Calculation record: band gaps of crystals of two elements

For 15 crystals of two elements, the band gaps were calculated with HSE03, using VASP 6.6.1, and are listed below. Structural relaxation was done in advance, with r2SCAN. Unlike the other columns, the mean atomic mass comes directly from the formula.

| crystal | mean atomic mass (u) | band gap (eV) |
|---|---|---|
| InSe (NiAs type) | 96.90 | 0.0 |
| YbTe (rock salt) | 150.32 | 1.9 |
| Na2S3 (Cmc2_1) | 28.43 | 2.0 |
| CoSi (P2_13) | 43.51 | 0.0 |
| Al2Ru (Fddd) | 51.68 | 0.4 |
| ZnTe (rock salt) | 96.49 | 0.0 |
| RuTe2 (Pa-3) | 118.76 | 0.6 |
| NbN (wurtzite) | 53.46 | 0.0 |
| Na2Se (antifluorite) | 41.65 | 2.8 |
| TiN (rock salt) | 30.94 | 0.0 |
| InS (NiAs type) | 73.44 | 0.0 |
| InSb (wurtzite) | 118.29 | 0.2 |
| InTe (NiAs type) | 121.21 | 0.0 |
| PbTe (rock salt) | 167.40 | 1.0 |
| InN (wurtzite) | 64.41 | 0.5 |

Ordering the crystals by mean atomic mass gives no recognisable order in the band gap.